The table lists the longitudinal speed of sound, estimated Vickers hardness and mean nearest-neighbour distance of 15 crystals that contain tin, which I calculated with PBE in VASP.

\begin{tabular}{lrrrr}
\hline
crystal & structure & longitudinal speed of sound (km/s) & estimated Vickers hardness (GPa) & mean nearest-neighbour distance (Å) \\
\hline
Si5SnC6 & P31m & 10.1 & 24 & 1.915 \\
Si4SnC5 & P3m1 & 9.7 & 23 & 1.909 \\
Si3SnC4 & P-43m & 9.3 & 22 & 1.950 \\
Si2Ge3SnN8 & Pm & 7.5 & 11 & 1.810 \\
Si6SnC & R3m & 7.2 & 9 & 2.178 \\
Si7Sn & I-42m & 7.2 & 8 & 2.396 \\
GeSn4C3 & P-43m & 5.1 & 8 & 2.303 \\
Si7Sn & P-4m2 & 7.1 & 8 & 2.408 \\
Si6GeSn & P-42m & 6.6 & 8 & 2.422 \\
Si9Sn & R3m & 7.2 & 8 & 2.384 \\
Si4Ge3Sn & P-43m & 5.8 & 7 & 2.462 \\
Si2Ge3Sn & I-4m2 & 5.2 & 7 & 2.481 \\
Si2Sn & I-4m2 & 5.6 & 6 & 2.512 \\
Ge7Sn & P-43m & 4.6 & 6 & 2.533 \\
GeSn & Pmma & 3.8 & 4 & 2.635 \\
\hline
\end{tabular}

The highest longitudinal speed of sound I found is that of Si5SnC6 (10.1 km/s). The lowest longitudinal speed of sound is that of GeSn (3.8 km/s). In general, where the estimated Vickers hardness is higher, the longitudinal speed of sound tends to be higher too. An exception to this tendency: GeSn4C3 has an estimated Vickers hardness of 8 GPa, above the 7 GPa of Si4Ge3Sn, but its longitudinal speed of sound (5.1 km/s) is lower than that of Si4Ge3Sn (5.8 km/s).